For 8 films with (100) faces, the density of states near the Fermi level, mean nearest-neighbour distance and work function given here were calculated with PBEsol, using GPAW.

```
crystal	crystal structure	film	DOS within 0.2 eV of the Fermi level (states/eV per atom)	mean nearest-neighbour distance (Å)	work function (eV)
Al2CuAu(100)	P2_1/m	18.6 Å	0.25	2.506	4.526
Lu2InPd2(100)	P4/mbm	11.4 Å	0.55	2.795	3.417
VO2(100)	rutile	11.3 Å	0.47	1.846	5.786
Na2AlTlSi2(100)	–	8 Å, Tl at the surface	0.40	2.725	3.701
Ba3Al2Si2(100)	Immm	8.5 Å	0.85	2.861	2.730
PtGe(100)	Pnma	8.6 Å	0.45	2.476	4.869
V2Al5(100)	P4/mbm	9.0 Å	0.95	2.622	4.242
InPd3(100)	–	8 Å, In at the surface	0.57	2.726	4.745
```

Among the crystals listed, VO2(100) has the largest work function, at 5.786 eV, and Ba3Al2Si2(100) the smallest, at 2.730 eV. For most pairs of crystals in the table, the one with the larger work function has the smaller mean nearest-neighbour distance. InPd3(100) and V2Al5(100) illustrate that the relation is not strict: InPd3(100) has the larger work function of the two (4.745 eV against 4.242 eV), yet the larger mean nearest-neighbour distance (2.726 Å against 2.622 Å). For the subset of 4 crystals that contain aluminium, the average work function amounts to 3.800 eV, whereas the other crystals give an average of 4.704 eV.